The table lists 11 point defects in crystals that contain silicon. For each, it gives the substitution energy, distance to the site's neighbours and change in volume per atom. All values were calculated with PBE in GPAW.

| crystal | crystal structure | defect | substitution energy (eV) | mean distance to neighbours (Å) | change in volume (%) |
|---|---|---|---|---|---|
| Si5Ge6Sn | P3m1 | B-doped, cell of 36 atoms | 0.697 | 2.164 | -2.6 |
| SiGe3 | P3m1 | Ga-doped, cell of 32 atoms | 0.244 | 2.440 | 0.2 |
| WMoSi4 | P2 | Ga-doped, cell of 36 atoms | 0.127 | 2.665 | 0.6 |
| SiGe | Pm | Ga-doped, cell of 32 atoms | 0.190 | 2.462 | 0.5 |
| Si5Ge | P-3m1 | Al-doped, cell of 48 atoms | 0.730 | 2.433 | 0.3 |
| SiC | zinc blende | Al-doped, cell of 54 atoms | 1.678 | 1.988 | 0.6 |
| Cr2MoSi6 | C222 | V-doped, cell of 36 atoms | -0.182 | 2.540 | -0.6 |
| SiGe2Sn | R3m | Ga-doped, cell of 28 atoms | -0.268 | 2.524 | 0.0 |
| W3Si5Ge | Fmm2 | Ga-doped, cell of 27 atoms | 0.464 | 2.683 | 0.7 |
| Si11Ge | C2 | Ga-doped, cell of 36 atoms | 0.699 | 2.427 | 0.6 |
| Si5Sn3 | P3m1 | B-doped, cell of 32 atoms | 0.537 | 2.253 | -2.8 |

The substitution energy and the distance to the site's neighbours tend to move in opposite directions. A higher substitution energy usually comes with a smaller distance to the site's neighbours. Ga-doped W3Si5Ge and Ga-doped SiGe2Sn break this trend. Ga-doped W3Si5Ge has the higher substitution energy of the two, 0.464 eV against -0.268 eV. Yet its distance to the site's neighbours is larger: 2.683 Å against 2.524 Å. Each defect is neutral. The energies assume that atoms go to or come from the pure elements.